Mean nearest-neighbour distance, minimum optical phonon frequency and product of resistivity and mean free path calculated for crystals of space group P3m1

The following table contains calculated values of mean nearest-neighbour distance, minimum optical phonon frequency and product of resistivity and mean free path for 14 crystals of space group P3m1. The calculations were carried out in the unnamed code with r2SCAN.

\begin{tabular}{lrrr}
\hline
crystal & mean nearest-neighbour distance (Å) & min. optical phonon at Γ (cm⁻¹) & resistivity × mean free path (×10⁻¹⁶ Ω m²) \\
\hline
AgIrRuMo & 2.68 & 63 & 7.803 \\
TiTaC & 2.15 & 162 & 8.355 \\
TiTaMo & 2.73 & 162 & 8.648 \\
HfTaC & 2.22 & 108 & 8.948 \\
TiCuAg & 2.69 & 72 & 9.280 \\
NbVCN & 2.11 & 204 & 10.109 \\
AgPdSnSb & 2.75 & 72 & 12.053 \\
Zr2TaC2N & 2.26 & 97 & 12.735 \\
TaNbSi & 2.54 & 137 & 14.274 \\
TaVSi & 2.47 & 155 & 14.761 \\
TiNbGe & 2.73 & 107 & 14.826 \\
Ta3WC2 & 2.17 & 73 & 15.566 \\
Hf2NbC2N & 2.25 & 102 & 15.822 \\
Al3CuIr & 2.48 & 145 & 16.779 \\
\hline
\end{tabular}

Of all crystals in the table, Al3CuIr has the largest product of resistivity and mean free path, 16.779 ×10⁻¹⁶ Ω m², while AgIrRuMo has the smallest product of resistivity and mean free path, 7.803 ×10⁻¹⁶ Ω m². If the mean nearest-neighbour distance and the product of resistivity and mean free path of the crystals are compared, no clear pattern is found. Clearly different values of product of resistivity and mean free path are obtained for TiTaC (8.355 ×10⁻¹⁶ Ω m²) and Ta3WC2 (15.566 ×10⁻¹⁶ Ω m²), even though their mean nearest-neighbour distance is nearly the same (2.15 Å and 2.17 Å). These results do not indicate whether each crystal can be made. Some of the crystals have so far been described only on paper.